# Films that contain oxygen: minimum direct gap, mean nearest-neighbour distance and surface energy from calculation

This table gathers minimum direct gap, mean nearest-neighbour distance and surface energy for 12 films that contain oxygen. All of them came from r2SCAN calculations run in the unnamed code.

```
crystal        crystal structure    film  minimum direct gap (eV)  mean nearest-neighbour distance (Å)  surface energy (J/m²)
MgZnO2(11-20)               R-3m   4.5 Å                     0.56                                2.045                    2.2
In2O3(010)                  Pbcn   5.5 Å                     1.08                                2.080                    1.5
CdO(001)               rock salt   9.4 Å                     1.67                                2.344                    0.8
ZnCdO2(110)               P4/mmm  11.5 Å                     1.93                                2.179                    0.6
ZnGeO3(10-11)                R-3  16.5 Å                     2.43                                1.856                    1.6
Hf2N2O(100)                 C2/m   4.4 Å                     2.44                                2.033                    2.0
HfSnO4(110)             I4_1/amd   9.6 Å                     2.62                                1.977                    1.1
Ba2YNbO6(110)              Fm-3m  12.0 Å                     2.97                                2.156                    1.4
AlGaO3(11-20)                R-3   9.9 Å                     3.03                                1.846                    1.9
TiZnO3(10-11)                R-3  16.7 Å                     3.27                                1.877                    1.3
LiTaO3(11-20)                R3c  10.3 Å                     4.02                                1.889                    1.4
SiO2(110)                 rutile  14.8 Å                     4.78                                1.734                    1.4
```

Where the mean nearest-neighbour distance was larger, the minimum direct gap was usually smaller. A counterexample came from ZnCdO2(110) and MgZnO2(11-20): with 2.179 Å the mean nearest-neighbour distance of ZnCdO2(110) was larger than the 2.045 Å of MgZnO2(11-20), but its minimum direct gap of 1.93 eV was larger than 0.56 eV.